For 7 crystals of space group P6_3/mmc, the effective electron mass and band gap given below were calculated with r2SCAN+rVV10, using VASP. Before these calculations, the structures had been relaxed with PBEsol. Values of the mean atomic mass were not calculated but follow from the composition stated in the formula.

```
crystal   electron mass (mₑ)  band gap (eV)  mean atomic mass (u)
Mg4Ga2O7               0.314           3.15                    27
AlInO3                 0.289           2.96                    38
ScInO3                 0.310           2.91                    42
GaInO3                 0.217           2.13                    47
ScInS3                 1.034           1.23                    51
ScInSe3                0.105           0.57                    79
Hf2SN2                 0.441           1.18                    83
```

In this table the band gap and the effective electron mass show no clear relation. The effective electron mass is largest for ScInS3, at 1.034 mₑ, and smallest for ScInSe3, at 0.105 mₑ.